Elastic constant C33, longitudinal speed of sound and maximum zone-centre phonon frequency without LO shift of crystals of space group P4/mmm

The following table gives elastic constant C33, longitudinal speed of sound and maximum zone-centre phonon frequency without LO shift for 18 crystals of space group P4/mmm, as calculated by MACE 0.3.16 at the MACE-MPA-0 level.

```
crystal     C33 (GPa)  longitudinal speed of sound (km/s)  max. phonon at Γ, no LO shift (cm⁻¹)
La2TlCdAg4       68.3                               2.865                                   117
Ta2FeRu         279.2                               4.703                                   174
MnFePt6         325.4                               4.518                                   210
NbCo6Mo         285.3                               6.028                                   212
CdFeCo2         161.1                               5.178                                   218
TiTaIr2         423.2                               4.874                                   255
MnFeNiPt        312.6                               5.196                                   259
CoRuSi2         429.4                               7.028                                   391
SrZnO2          206.0                               5.849                                   454
LaV2AgO6        248.1                               6.511                                   455
ZrVN2           421.3                               7.448                                   481
CoNiB2          536.6                               8.473                                   490
SrNb2PbO6       280.5                               5.972                                   535
Ba2RuSnO6       229.0                               5.883                                   621
LaTi2AgO6       310.9                               7.087                                   731
Sr3HfSn2O9      292.6                               6.382                                   746
Ba2CaHf3O9      313.3                               6.088                                   829
LuScAl2O6       408.4                               7.780                                   844
```

Maximum zone-centre phonon frequency without LO shift ranges from 117 cm⁻¹ for La2TlCdAg4 to 844 cm⁻¹ for LuScAl2O6. A higher longitudinal speed of sound mostly goes with a higher maximum zone-centre phonon frequency without LO shift.

CoRuSi2 departs from the tendency relative to Ba2RuSnO6: longitudinal speed of sound 7.028 km/s against 5.883 km/s, maximum zone-centre phonon frequency without LO shift 391 cm⁻¹ against 621 cm⁻¹. Its maximum zone-centre phonon frequency without LO shift is thus lower although its longitudinal speed of sound is higher. Another case: ZrVN2 has a higher longitudinal speed of sound than Ba2CaHf3O9 (7.448 km/s vs. 6.088 km/s), while the maximum zone-centre phonon frequency without LO shift of ZrVN2 (481 cm⁻¹) is lower than that of Ba2CaHf3O9 (829 cm⁻¹). The 8 crystals that contain oxygen have a mean maximum zone-centre phonon frequency without LO shift of 652 cm⁻¹. For the others, the mean is 281 cm⁻¹.